### Calculated elastic constant C13, Debye temperature, elastic constant C44 and elastic constant C33 for crystals that contain arsenic

We run SevenNet-0 calculations in SevenNet 0.13.0 on 11 crystals that contain arsenic and collect their elastic constant C13, Debye temperature, elastic constant C44 and elastic constant C33 in the table below.

```
crystal            C13 (GPa)  elastic Debye temperature (K)  C44 (GPa)  C33 (GPa)
MnInAsSe (R3m)            31                          200.0       13.7         71
Al2In3As4P (R3m)          32                          229.8       14.5         78
Ag3AsO3 (R3c)             54                          221.1       17.6        109
In4SbAsP2 (P-42m)         35                          193.0       17.7         62
AlGaSbAs (R3m)            34                          234.9       18.9         87
GaInAs2 (I-42d)           37                          222.5       24.9         67
GaAlAs2 (R3m)             38                          305.4       27.0        111
Li3LaAsP (P3m1)           32                          356.9       31.3        108
Al2AsP (P3m1)             50                          408.8       31.6        141
Al5As3P2 (R3m)            47                          399.0       32.2        134
AlBAsN (P3m1)            103                          490.7       34.2        293
```

Of all these crystals, MnInAsSe shows the lowest elastic constant C44 at 13.7 GPa, while AlBAsN reaches 34.2 GPa, the highest elastic constant C44 here. If we compare any two crystals, the one with the higher elastic constant C44 most often has the higher Debye temperature as well. One exception shows up with In4SbAsP2 and Al2In3As4P: In4SbAsP2 has the higher elastic constant C44 (17.7 GPa against 14.5 GPa), and still its Debye temperature is lower, 193.0 K against 229.8 K.